Crystals of space group Pm-3m that contain ruthenium, calculated elastic constant C11 and lattice parameter a

Calculated values (PET-OMat-S, UPET) of the elastic constant C11 and lattice parameter a are listed for 11 crystals of space group Pm-3m that contain ruthenium.

```
crystal    C11 (GPa)  a (Å)
Al8Pt7Ru       197.6  6.151
Al8Pt5Ru3      229.3  6.089
Al8Pt3Ru5      358.3  6.036
NiRu3Si8       205.7  5.624
CoRu3Si8       194.5  5.610
Co3RuSi8       233.1  5.463
HgRu3C         420.9  4.102
ScRu3C         466.2  4.078
Ru3GaC         487.4  4.019
ZnRu3N         429.4  4.003
RhRu3N         509.0  3.989
```

Al8Pt7Ru has the largest lattice parameter a in the table, 6.151 Å, and RhRu3N the smallest, 3.989 Å. In most cases, the crystal with the larger lattice parameter a has the lower elastic constant C11. Counterexample: Al8Pt5Ru3 and CoRu3Si8. Lattice parameter a: 6.089 Å and 5.610 Å. Elastic constant C11: 229.3 GPa and 194.5 GPa. So Al8Pt5Ru3 has the larger lattice parameter a and yet the higher elastic constant C11. Al8Pt5Ru3 and Al8Pt3Ru5 have nearly the same lattice parameter a (6.089 Å and 6.036 Å) but clearly different elastic constants C11: 229.3 GPa and 358.3 GPa.